# The substitution energy and maximum atomic spin moment of point defects in crystals that contain gallium from calculation

Below are the substitution energy and maximum atomic spin moment of 7 point defects in crystals that contain gallium, obtained from PBE calculations in GPAW.

```
crystal     crystal structure                             defect  substitution energy (eV)  max. spin moment of an atom (μB)
V6GaSi                   Pm-3         As-doped, cell of 32 atoms                      0.04                              0.13
Ga2In2SeS3                 Pm         Pb-doped, cell of 32 atoms                      1.15                              0.15
Ga2CdSe4                  I-4         Bi-doped, cell of 35 atoms                      2.08                              0.16
GaRu3                P6_3/mmc         Sn-doped, cell of 24 atoms                      0.80                              0.30
YGa5Co                 P4/mmm         Mn-doped, cell of 28 atoms                      0.68                              1.48
MnGaCo2               Heusler         Zn-doped, cell of 32 atoms                      0.87                              2.63
Ga2NiS4                     –  Mn-doped, sheet, cell of 28 atoms                      0.49                              4.03
```

Between the substitution energy and the maximum atomic spin moment of these crystals there is no clear connection. The substitution energy ranges from 0.04 eV for As-doped V6GaSi to 2.08 eV for Bi-doped Ga2CdSe4. Energies are for neutral defects, with the pure elements as the source and sink of exchanged atoms.